**Data set on crystals of two elements, with mean nearest-neighbour distance and density of states near the Fermi level**

Listed are 13 crystals of two elements with their mean nearest-neighbour distance and density of states near the Fermi level, as calculated in VASP 6.6.1 with AM05.

| crystal | structure | mean nearest-neighbour distance (Å) | DOS within 0.2 eV of the Fermi level (states/eV per atom) |
|---|---|---|---|
| AuPd3 | I4/mmm | 2.77 | 1.602 |
| YCo5 | P6/mmm | 2.46 | 1.596 |
| CoPd | P4/mmm | 2.61 | 1.250 |
| AgMo | P4/nmm | 2.67 | 0.757 |
| ZrS | P4/nmm | 2.59 | 0.663 |
| YPd3 | Cu3Au type | 2.87 | 0.586 |
| TiCu2 | Cmcm | 2.55 | 0.550 |
| Al3Cu | I4/mmm | 2.75 | 0.344 |
| Al3Ag | I4/mmm | 2.85 | 0.341 |
| LiCu | CsCl type | 2.52 | 0.304 |
| CaSn3 | Cu3Au type | 3.32 | 0.299 |
| AlCu3 | Fm-3m | 2.50 | 0.264 |
| WN | Cm | 2.08 | 0.132 |

In density of states near the Fermi level, the table spanned 0.132 states/eV per atom (WN) to 1.602 states/eV per atom (AuPd3). The mean nearest-neighbour distance and the density of states near the Fermi level did not follow each other in any clear way here. Of the crystals listed, 3 contain palladium. Their mean density of states near the Fermi level was 1.146 states/eV per atom, that of the others 0.525 states/eV per atom. YCo5 and AlCu3 had nearly the same mean nearest-neighbour distance (2.46 Å and 2.50 Å) but clearly different density of states near the Fermi level: 1.596 states/eV per atom against 0.264 states/eV per atom.